### Computed distance to the site's neighbours, maximum atomic spin moment and change in volume per atom of point defects in crystals that contain lead

This table covers 10 point defects in crystals that contain lead. The distance to the site's neighbours, maximum atomic spin moment and change in volume per atom shown for each were calculated with PBEsol, with GPAW as the code.

```
crystal,crystal structure,defect,mean distance to neighbours (Å),max. spin moment of an atom (μB),change in volume (%)
Si3PbC4,P3m1,"Fe-doped, cell of 32 atoms",1.905,1.400,0.184
GePbB2O6,R-3,"Zn-doped, cell of 40 atoms",1.930,0.095,1.837
Ti2SnPbO6,P4mm,16.7% F,1.989,0.550,-1.526
ZrTiPb2O6,P4mm,8.33% N,2.180,0.218,0.905
BaFe2PbO6,P4/mmm,16.7% F,2.192,2.853,3.114
CaPbF4,P2_1/m,12.5% O,2.296,0.291,-2.429
SrTi2PbO6,P4mm,16.7% Cl,2.375,0.609,26.949
PbF2,Pnma,12.5% In,2.418,0.301,-0.984
Li4PbSe2I2,P4/mmm,25% Sb,2.771,0.204,0.603
PbCl2,Pnma,12.5% Sb,3.091,0.312,2.658
```

In this table there is no clear relation between the maximum atomic spin moment and the change in volume per atom. For the maximum atomic spin moment, the range runs from 0.095 μB for Zn-doped GePbB2O6 up to 2.853 μB for BaFe2PbO6 with 16.7% F.